This section reports calculated substitution energy and change in volume per atom for 8 point defects in crystals that contain niobium. All values come from r2SCAN calculations carried out in the unnamed code.

| crystal | crystal structure | defect | substitution energy (eV) | change in volume (%) |
|---|---|---|---|---|
| Nb5Si3 | P6_3/mcm | Ga-doped, cell of 32 atoms | 0.73 | 0.5 |
| NbRu3 | Cu3Au type | Ta-doped, cell of 32 atoms | −0.21 | 0.0 |
| NbO | Pm-3m | N-doped, cell of 24 atoms | 1.90 | 0.1 |
| Nb3In | Pm-3n | Ti-doped, cell of 32 atoms | −0.28 | −0.1 |
| Hf2Ti2NbN5 | R3m | Ta-doped, cell of 40 atoms | 0.07 | 0.0 |
| TaNbMo4P6 | Cm | As-doped, cell of 24 atoms | 0.86 | 0.9 |
| Nb6AsP5 | C2 | Ti-doped, cell of 60 atoms | −0.19 | −0.1 |
| Nb3S4 | P6_3/m | Te-doped, cell of 28 atoms | 2.57 | 3.8 |

- The highest substitution energy in the table belongs to Te-doped Nb3S4 (2.57 eV). The lowest substitution energy belongs to Ti-doped Nb3In (−0.28 eV).
- There is a general tendency for the change in volume per atom to be larger where the substitution energy is higher, although the pattern is not strict.
- One departure from the trend involves N-doped NbO and Ga-doped Nb5Si3. The substitution energy is 1.90 eV for N-doped NbO and 0.73 eV for Ga-doped Nb5Si3, whereas the change in volume per atom is 0.1 % and 0.5 % respectively, so the change in volume per atom of N-doped NbO is smaller despite its higher substitution energy.

Energies are quoted for neutral defects and refer to atoms being exchanged with the pure elements.